# A table of minimum optical phonon frequency, mean nearest-neighbour distance and density for crystals that contain cadmium

For 13 crystals that contain cadmium, we calculate the minimum optical phonon frequency, mean nearest-neighbour distance and density with PET-MAD-S 1.6, running the calculations in UPET 0.3.1, and collect the results in the table below.

| crystal | structure | min. optical phonon at Γ (cm⁻¹) | mean nearest-neighbour distance (Å) | density (g/cm³) |
|---|---|---|---|---|
| Mg2ZnCdO4 | P4/mmm | 116.0 | 2.19 | 5.7 |
| Sr3CdF8 | C2/m | 81.3 | 2.41 | 4.8 |
| RbCdF3 | cubic perovskite | 66.7 | 2.39 | 4.9 |
| ZnCdSe2 | P-4m2 | 55.6 | 2.52 | 5.4 |
| CaCdPF | P4/nmm | 53.9 | 2.53 | 4.5 |
| Zn3Cd2Te4Se | Imm2 | 31.8 | 2.66 | 5.6 |
| Zn3Cd4Te6Se | Cm | 29.7 | 2.66 | 5.7 |
| ZnCdHgTe3 | Imm2 | 27.0 | 2.75 | 6.4 |
| Cs2CdHgCl6 | Fm-3m | 18.3 | 2.85 | 4.4 |
| Mg3Cd4Te6Se | R3m | 15.9 | 2.78 | 4.8 |
| Cd5Pb3Te8 | Cm | 13.9 | 2.88 | 6.4 |
| Cd2Sn2Te3Se | C2/m | −38.1 | 3.00 | 6.6 |
| Rb4Cd2CS2 | P4/mmm | −59.5 | 2.98 | 3.9 |

Where the minimum optical phonon frequency is higher, the mean nearest-neighbour distance tends to be smaller. With a minimum optical phonon frequency of 81.3 cm⁻¹, Sr3CdF8 outranks RbCdF3 at 66.7 cm⁻¹. Its mean nearest-neighbour distance, however, comes out larger: 2.41 Å for Sr3CdF8 against 2.39 Å for RbCdF3. On average, the minimum optical phonon frequency comes to 67.3 cm⁻¹ for the 3 crystals that contain fluorine and to 21.1 cm⁻¹ for the rest. The minimum optical phonon frequency ranges from −59.5 cm⁻¹ for Rb4Cd2CS2 up to 116.0 cm⁻¹ for Mg2ZnCdO4.

Readers should treat any negative entry in the phonon table as an imaginary frequency. Its presence means that this arrangement of atoms is not a stable one.